**Calculated band gap and lattice parameter a for crystals of space group F-43m that contain fluorine**

Using GPAW and PBEsol, the band gap and lattice parameter a were calculated for 11 crystals of space group F-43m that contain fluorine. The results are tabulated below.

| crystal | band gap (eV) | a (Å) |
|---|---|---|
| CsKSiF6 | 7.129 | 8.56 |
| CsKPtF6 | 2.769 | 8.72 |
| CsKPdF6 | 2.277 | 8.69 |
| CsKNiF6 | 1.697 | 8.55 |
| InBTeF4 | 0.000 | 7.48 |
| InBSeF4 | 0.000 | 7.19 |
| InBSF4 | 0.000 | 7.03 |
| Li4MnF7 | 0.000 | 8.38 |
| Li4CoF7 | 0.000 | 8.36 |
| K2NaCoF6 | 0.000 | 8.68 |
| Li4NiF7 | 0.000 | 8.29 |

There is a general tendency for the lattice parameter a to increase along with the band gap, with some departures from it. A case that does not fit is the comparison of CsKSiF6 (band gap 7.129 eV, lattice parameter an 8.56 Å) with CsKPdF6 (band gap 2.277 eV, lattice parameter an 8.69 Å), where the larger band gap is accompanied by a smaller lattice parameter a. The lattice parameter a rises monotonically along CsKNiF6 8.55 Å, CsKPdF6 8.69 Å, CsKPtF6 8.72 Å, in which only one element changes down the group. The lattice parameters a range from 7.03 Å for InBSF4 to 8.72 Å for CsKPtF6. Averaged over the 3 crystals that contain indium, the lattice parameter a is 7.23 Å. The remaining crystals average 8.53 Å.